Crystals of three elements: minimum direct gaps

Calculations with r2SCAN in VASP gave the minimum direct gaps shown here. The set covers 16 crystals of three elements. Structures come from an earlier relaxation with PBE. The column of mean atomic mass needs no calculation. The formula fixes it.

```
crystal   structure  mean atomic mass (u)  minimum direct gap (eV)
BiSbSe3        Pnma                113.53                    1.220
Hf4SeS7         R3m                 84.78                    0.877
Rb5NaSe3      P-62m                 76.36                    1.500
SrMg2Sb2      P-3m1                 75.95                    2.028
Lu3GaO6          Cm                 69.06                    3.542
HfTeO4         Cmmm                 61.68                    2.042
TaInO4         Cmmm                 59.96                    2.913
YTaO4          C2/m                 55.64                    4.836
Ta2Zn2O7       C2/m                 54.97                    4.020
Al2SbP          R3m                 51.67                    0.768
HfTiO4         P2/c                 48.39                    3.318
SnSiO4      P-42_1m                 35.13                    2.397
Zr2Si3C5        R3m                 32.68                    0.532
Al3InN4        P3m1                 31.47                    1.729
Sc2AlN3      I4/mmm                 26.49                    0.816
ScAl2N3          Cm                 23.49                    4.067
```

In this set, the mean atomic mass does not follow the minimum direct gap. Top of the range in minimum direct gap: YTaO4, 4.836 eV. Bottom: Zr2Si3C5, 0.532 eV. Split the table by whether the crystals contain tantalum. The 3 that do have a mean minimum direct gap of 3.923 eV. The others have 1.910 eV.